Minimum optical phonon frequency, mean nearest-neighbour distance and lattice thermal conductivity at 300 K of crystals of three elements

Each row of the table is one of 8 crystals of three elements, and the columns give the minimum optical phonon frequency, mean nearest-neighbour distance and lattice thermal conductivity at 300 K. These values were obtained by calculation with r2SCAN in the unnamed code.

\begin{tabular}{lrrr}
\hline
crystal & min. optical phonon at Γ (cm⁻¹) & mean nearest-neighbour distance (Å) & lattice thermal conductivity at 300 K (W/(m K)) \\
\hline
Zn2CdSe3 (P3m1) & 25.59 & 2.48 & 5.83 \\
Cd5Se4S (R3m) & 24.45 & 2.62 & 6.91 \\
NbGaO4 (C2/m) & 110.83 & 1.88 & 9.12 \\
Zn3Se2S (P3m1) & 34.75 & 2.40 & 13.67 \\
Ga5InAs6 (P3m1) & 35.54 & 2.47 & 20.86 \\
Al4GaP5 (I-4) & 142.69 & 2.37 & 43.16 \\
Ga2InP3 (Imm2) & 81.65 & 2.39 & 48.65 \\
Ga2In3N5 (Imm2) & 83.42 & 2.02 & 59.05 \\
\hline
\end{tabular}

Start by finding the ends of the range. Cd5Se4S has the largest mean nearest-neighbour distance in the table, 2.62 Å, and NbGaO4 has the smallest mean nearest-neighbour distance, 1.88 Å. In this table, minimum optical phonon frequency and mean nearest-neighbour distance tend to pull against each other, with a higher minimum optical phonon frequency in most cases pairing with a smaller mean nearest-neighbour distance. The trend breaks for Ga5InAs6 and Zn3Se2S: Ga5InAs6 has a higher minimum optical phonon frequency (35.54 cm⁻¹, against 34.75 cm⁻¹ for Zn3Se2S), but the mean nearest-neighbour distance of Ga5InAs6 is larger, at 2.47 Å against 2.40 Å.